# Computed minimum direct gap and ionisation energy for films with (11-20) faces

The following table contains calculated values of the minimum direct gap and ionisation energy for 15 films with (11-20) faces. The calculations were performed in GPAW with HSE06@PBE. The calculations were performed on structures that had been relaxed beforehand with PBEsol.

```
crystal           crystal structure   film  minimum direct gap (eV)  ionisation energy (eV)
SrClF(11-20)               P6_3/mmc  6.2 Å                      6.2                   7.349
Na3YCl6(11-20)                  R-3  7.0 Å                      6.1                   8.164
LiNbO3(11-20)                   R3c  5.1 Å                      5.5                   7.509
Zn2CdHgS4(11-20)               P3m1  3.9 Å                      3.5                   6.862
MgCdSe2(11-20)                 P3m1  4.3 Å                      3.4                   6.702
Zn3HgS4(11-20)                 P3m1  5.8 Å                      3.2                   6.767
GaIn2P3(11-20)                 P3m1  4.1 Å                      2.7                   5.874
AlGa2N3(11-20)                 P3m1  4.7 Å                      2.7                   6.335
Ca2SbBr(11-20)                P-6m2  5.3 Å                      2.2                   4.571
Al2GaAs3(11-20)                P3m1  8.0 Å                      2.1                   5.632
InAlN2(11-20)                   R3m  8.3 Å                      2.0                   5.962
LiNbS3(11-20)                   R-3  9.2 Å                      1.8                   6.726
Al3SbAs2(11-20)                P3m1  8.3 Å                      1.8                   5.445
In2AsP(11-20)                   R3m  8.5 Å                      1.7                   5.385
NaBiSeS(11-20)                  R3m  6.1 Å                      1.3                   5.023
```

In general, crystals with a higher ionisation energy also have a larger minimum direct gap, although the relation is not strict. The tendency is not followed by LiNbS3(11-20) and GaIn2P3(11-20). Here LiNbS3(11-20) has the higher ionisation energy, 6.726 eV compared with 5.874 eV, while its minimum direct gap of 1.8 eV is smaller than the value of 2.7 eV for GaIn2P3(11-20).